For 20 crystals of space group Cmmm that contain oxygen, we compute the lattice parameter a and band gap with revPBE, using SIESTA, and collect the results in the table below. The formula of each crystal fixes its mean atomic mass, so this column is not a result of the calculations.

| crystal | a (Å) | band gap (eV) | mean atomic mass (u) |
|---|---|---|---|
| ZrSiGe2O8 | 6.35 | 1.52 | 33 |
| Ti3WO8 | 6.63 | 0.00 | 38 |
| NbRu3O8 | 6.65 | 0.00 | 44 |
| NaLaZr2O6 | 8.19 | 2.59 | 44 |
| TiTaO4 | 6.69 | 0.00 | 49 |
| TiWO4 | 6.70 | 0.00 | 49 |
| TaVO4 | 6.63 | 0.00 | 49 |
| VWO4 | 6.65 | 0.00 | 50 |
| WMo3O8 | 7.02 | 0.00 | 50 |
| Ru3WO8 | 6.64 | 0.00 | 51 |
| Sr2Cl2O | 5.18 | 3.55 | 52 |
| HfGeO4 | 6.62 | 1.22 | 53 |
| TaNbO4 | 7.06 | 0.00 | 56 |
| NbWO4 | 7.06 | 0.00 | 57 |
| NaLaHf2O6 | 8.15 | 2.86 | 61 |
| HfTi2Pb3O9 | 5.74 | 2.15 | 69 |
| HfWO4 | 6.84 | 0.00 | 71 |
| Ta3WO8 | 7.07 | 0.00 | 71 |
| TaWO4 | 7.08 | 0.00 | 71 |
| Ir3WO8 | 6.49 | 0.00 | 74 |

Of all the crystals here, NaLaZr2O6 shows the largest lattice parameter a, at 8.19 Å, while Sr2Cl2O shows the smallest lattice parameter a, at 5.18 Å. We find no clear connection between the band gap and the lattice parameter a of these crystals. We see a steady rise of the lattice parameter a along VWO4 6.65 Å, NbWO4 7.06 Å, TaWO4 7.08 Å, where each step swaps one element for the next heavier member of its group. With revPBE, calculated band gaps usually fall below the measured ones.